A comparison of bulk modulus, volume per atom, shear modulus and transverse speed of sound for crystals that contain germanium

The table below lists the bulk modulus, volume per atom, shear modulus and transverse speed of sound of 12 crystals that contain germanium, all of which were calculated with MACE-MPA-0 in MACE 0.3.16.

| crystal | structure | bulk modulus (GPa) | volume per atom (Å³) | shear modulus (GPa) | transverse speed of sound (km/s) |
|---|---|---|---|---|---|
| Si2Ge3Pb2C | Pmm2 | 43.7 | 22.758 | 8.56 | 1.16 |
| MgGeSe3 | R-3 | 51.0 | 23.311 | 12.89 | 1.65 |
| Ga2GeSe | I-42d | 45.9 | 24.661 | 17.40 | 1.88 |
| MgHgGe2As4 | I-4 | 52.3 | 26.086 | 17.42 | 1.81 |
| Ge3PbTe2Se2 | C2/m | 36.9 | 26.858 | 22.38 | 1.86 |
| NiReGe | half-Heusler | 195.2 | 14.987 | 26.03 | 1.49 |
| Ni3PdSiGe3 | Pm | 129.3 | 13.982 | 53.72 | 2.63 |
| Ge2SnN4 | I-42d | 163.9 | 12.906 | 65.89 | 3.35 |
| V6FeGe | Pm-3 | 158.7 | 12.724 | 81.32 | 3.39 |
| Zr2GeSnO8 | Cmm2 | 182.4 | 12.222 | 87.86 | 3.93 |
| SiGe2SnO8 | P2/m | 212.1 | 9.990 | 124.38 | 4.62 |
| Si2GeSnO8 | P-1 | 233.1 | 9.493 | 145.61 | 5.16 |

At 233.1 GPa, the bulk modulus of Si2GeSnO8 is the highest in the table, whereas Ge3PbTe2Se2 has the lowest bulk modulus, with 36.9 GPa. The bulk modulus and the volume per atom appear to be inversely linked, since a higher bulk modulus generally comes with a smaller volume per atom in this set. MgHgGe2As4 does not follow this trend, however: its bulk modulus is higher than that of Si2Ge3Pb2C (52.3 GPa against 43.7 GPa), yet its volume per atom, 26.086 Å³, is larger than the 22.758 Å³ of Si2Ge3Pb2C. If the table is split into the 3 crystals that contain oxygen and the others, the mean bulk modulus is 209.2 GPa for the first group and 97.4 GPa for the second.